Computed values for crystals that contain strontium: volume per atom, net spin moment per atom and band gap

The table lists the volume per atom, net spin moment per atom and band gap of 15 crystals that contain strontium. All values were calculated with PBE in the unnamed code. These results do not establish that all of the crystals can be made. Some exist only on paper.

```
crystal            structure  volume per atom (Å³)  net moment per atom (μB)  band gap (eV)
SrRu2PbO6               Pmma                 12.54                       0.4           0.00
Sr2TiRuO6               I4/m                 12.26                       0.2           0.00
SrRuO3      cubic perovskite                 12.45                       0.4           0.00
BaSrHfRuO6             F-43m                 13.59                       0.2           0.00
SrRuO3                  Imma                 12.41                       0.4           0.00
Sr2RuO4               I4/mmm                 13.85                       0.0           0.00
SrZrTi2O6                R32                 11.94                       0.2           0.00
BaSrTiRuO6             F-43m                 12.65                       0.2           0.00
SrEu3O4                Pm-3m                 16.55                       2.6           0.00
SrHfFe2O6             P4/mmm                 10.60                       0.4           0.00
SrEuO2                  P2/m                 16.90                       1.7           0.00
SrFe2SnO6             P4/mmm                 11.35                       0.7           0.00
BaSrRu2O6              I-42m                 12.81                       0.4           0.00
Sr3EuSi8                 R32                 23.19                       0.6           0.00
Sr2NiTeO6               I4/m                 12.79                       0.2           0.43
```

Of all entries, the volume per atom of Sr3EuSi8 is largest (23.19 Å³). That of SrHfFe2O6 is smallest (10.60 Å³). In this table, no clear relation is seen between net spin moment per atom and volume per atom. Of these crystals, 3 contain europium. Their mean volume per atom is 18.88 Å³. For the others, it is 12.44 Å³.